This table holds density, minimum direct gap and volume per atom of 8 crystals that contain aluminium, each computed with PBEsol using GPAW 26.7.0.

```json
[
  {"crystal": "Na3AlP2", "structure": "Ibam", "density (g/cm³)": 1.963, "minimum direct gap (eV)": 1.562, "volume per atom (Å³)": 22.26},
  {"crystal": "Al5BN6", "structure": "R3", "density (g/cm³)": 3.289, "minimum direct gap (eV)": 4.269, "volume per atom (Å³)": 9.67},
  {"crystal": "AlBN2", "structure": "P-4m2", "density (g/cm³)": 3.379, "minimum direct gap (eV)": 2.922, "volume per atom (Å³)": 8.08},
  {"crystal": "AlB5N6", "structure": "P3m1", "density (g/cm³)": 3.457, "minimum direct gap (eV)": 4.338, "volume per atom (Å³)": 6.61},
  {"crystal": "Al4SbAs2P", "structure": "I-42m", "density (g/cm³)": 3.598, "minimum direct gap (eV)": 1.093, "volume per atom (Å³)": 23.68},
  {"crystal": "Al3Ga5As8", "structure": "Cm", "density (g/cm³)": 4.644, "minimum direct gap (eV)": 0.769, "volume per atom (Å³)": 23.00},
  {"crystal": "ZnAl4CdO8", "structure": "F-43m", "density (g/cm³)": 4.869, "minimum direct gap (eV)": 3.170, "volume per atom (Å³)": 10.08},
  {"crystal": "InAlSb2", "structure": "Cm", "density (g/cm³)": 6.494, "minimum direct gap (eV)": 0.483, "volume per atom (Å³)": 24.63}
]
```

The volume per atom spans 6.61 Å³ (AlB5N6) to 24.63 Å³ (InAlSb2). In most cases a larger minimum direct gap comes with a smaller volume per atom.

The comparison between Al5BN6 and AlBN2 breaks the pattern. The minimum direct gap is 4.269 eV for Al5BN6 and 2.922 eV for AlBN2, but the volume per atom of Al5BN6, 9.67 Å³, is larger than the 8.08 Å³ found for AlBN2. Mean volume per atom: 8.12 Å³ for the 3 crystals that contain boron, 20.73 Å³ for the rest.